I ran LDA calculations in SIESTA for 11 crystals that contain titanium and collected their density, density of states near the Fermi level, formation energy and volume per atom in the table below.

| crystal | structure | density (g/cm³) | DOS within 0.2 eV of the Fermi level (states/eV per atom) | formation energy (eV/atom) | volume per atom (Å³) |
|---|---|---|---|---|---|
| Ti5CN4 | I4/m | 5.506 | 0.364 | -2.166 | 9.3 |
| Hf2Ti2VN5 | R3m | 9.711 | 0.427 | -2.227 | 9.8 |
| ZrTiN2 | R-3m | 6.652 | 0.375 | -2.363 | 10.4 |
| CdTiO3 | cubic perovskite | 6.275 | 0.095 | -2.519 | 11.0 |
| TiNi2PdSi4 | Pm | 6.152 | 0.469 | -0.519 | 13.0 |
| TiMo2Si6 | C222 | 5.702 | 0.387 | -0.609 | 13.2 |
| TiRh7 | Fm-3m | 11.920 | 0.834 | -0.353 | 13.4 |
| TiAl5CoW | P4/mmm | 6.317 | 0.688 | -0.199 | 14.0 |
| Ti2CuW3 | C2 | 13.218 | 1.024 | 0.205 | 14.9 |
| TiPbSeC | P3m1 | 7.303 | 0.411 | 0.042 | 19.7 |
| TiWTe4 | Cm | 8.298 | 0.673 | -0.260 | 24.7 |

Of all entries, Ti2CuW3 comes out with the highest density (13.218 g/cm³). The lowest density is that of Ti5CN4, at 5.506 g/cm³. Sorting by density roughly sorts by density of states near the Fermi level too, since higher densities tend to come with higher densities of states near the Fermi level. I note Hf2Ti2VN5 against TiAl5CoW as an exception: the density is 9.711 g/cm³ vs. 6.317 g/cm³, so the density of Hf2Ti2VN5 is higher, while its density of states near the Fermi level, 0.427 states/eV per atom, is lower than the 0.688 states/eV per atom I get for TiAl5CoW.